The table below lists the elastic constant C44, longitudinal speed of sound and Young's modulus of 14 crystals of four elements. I calculated all values with MACE-MPA-0 in MACE.

\begin{tabular}{lrrrr}
\hline
crystal & structure & C44 (GPa) & longitudinal speed of sound (km/s) & Young's modulus (GPa) \\
\hline
LiAlPtSn & F-43m & 15.76 & 3.4 & 26.16 \\
InCuSnBi & P3m1 & 16.31 & 2.5 & 28.04 \\
MnAgPtPb & F-43m & 16.96 & 2.9 & 29.11 \\
AlGaIn2Sb4 & P3m1 & 18.89 & 3.7 & 54.09 \\
Ta4GeSnC4 & P3m1 & 25.60 & 4.0 & 69.36 \\
Ti2MnCdO6 & R3 & 41.44 & 6.9 & 151.35 \\
HfWSiC & R3m & 48.47 & 4.3 & 162.09 \\
Sc2SnPbO6 & R3 & 50.73 & 5.8 & 145.36 \\
YSc2Ga2N5 & R-3m & 77.03 & 7.2 & 214.99 \\
Sc2AlInO6 & P-6m2 & 82.87 & 7.4 & 168.47 \\
La2MgSiO6 & R-3 & 89.45 & 6.8 & 225.10 \\
K2NbSbO6 & Fm-3m & 94.67 & 7.7 & 262.31 \\
AlCoCuRu & F-43m & 112.14 & 5.7 & 182.55 \\
MnWAsP & P3m1 & 168.43 & 5.5 & 250.19 \\
\hline
\end{tabular}

I see a tendency for Young's modulus and elastic constant C44 to go up together, with some exceptions. There are exceptions, such as La2MgSiO6 and AlCoCuRu: La2MgSiO6 has the higher Young's modulus (225.10 GPa against 182.55 GPa), yet its elastic constant C44 is lower (89.45 GPa against 112.14 GPa). No crystal in the table has an elastic constant C44 above that of MnWAsP (168.43 GPa) or below that of LiAlPtSn (15.76 GPa).